Computed maximum shift of a host atom, outward shift of the neighbours, defect formation energy and maximum gap near the Fermi level of selected boron vacancies

Listed below are the maximum shift of a host atom, outward shift of the neighbours, defect formation energy and maximum gap near the Fermi level of 9 boron vacancies. All values were obtained from PBEsol calculations in VASP.

```
crystal	crystal structure	defect	max. shift of a host atom (Å)	mean outward shift of neighbours (Å)	defect formation energy (eV)	max. gap near the Fermi level (eV)
BP	zinc blende	B vacancy, cell of 31 atoms	0.01	-0.007	3.9	0.48
BAs	wurtzite	B vacancy, cell of 35 atoms	0.08	-0.037	2.1	0.58
GaPbBO4	Pnma	B vacancy, cell of 27 atoms	0.45	0.340	10.4	2.72
BN	Cmc2_1	B vacancy, −3% biaxial strain in the (10-10) plane, cell of 31 atoms	0.14	0.103	5.6	4.28
AlB5N6	R3	B vacancy (site 1 of 3), cell of 47 atoms	0.37	0.138	7.9	4.49
Mg3B2O6	Pnnm	B vacancy, cell of 43 atoms	0.14	-0.032	10.6	3.86
B	R-3m	B vacancy (7-fold site), cell of 47 atoms	0.14	0.034	3.3	0.60
B3AsP2	I-4m2	B vacancy (next to 2 As and 2 P), cell of 29 atoms	0.20	-0.067	3.0	0.38
BaB2S4	Cc	B vacancy (3-fold site), cell of 27 atoms	1.06	-0.211	2.7	1.26
```

With some exceptions, the crystals with a larger maximum gap near the Fermi level are also those with a higher defect formation energy. The B vacancy in BaB2S4 and the B vacancy in BP do not follow this trend. The B vacancy in BaB2S4 has the larger maximum gap near the Fermi level (1.26 eV against 0.48 eV), but its defect formation energy is lower (2.7 eV against 3.9 eV). Among the listed crystals, the maximum gap near the Fermi level is largest for the B vacancy in AlB5N6 (4.49 eV) and smallest for the B vacancy in B3AsP2 (0.38 eV).

The pure elements serve as the reference for exchanged atoms, and all defects are neutral.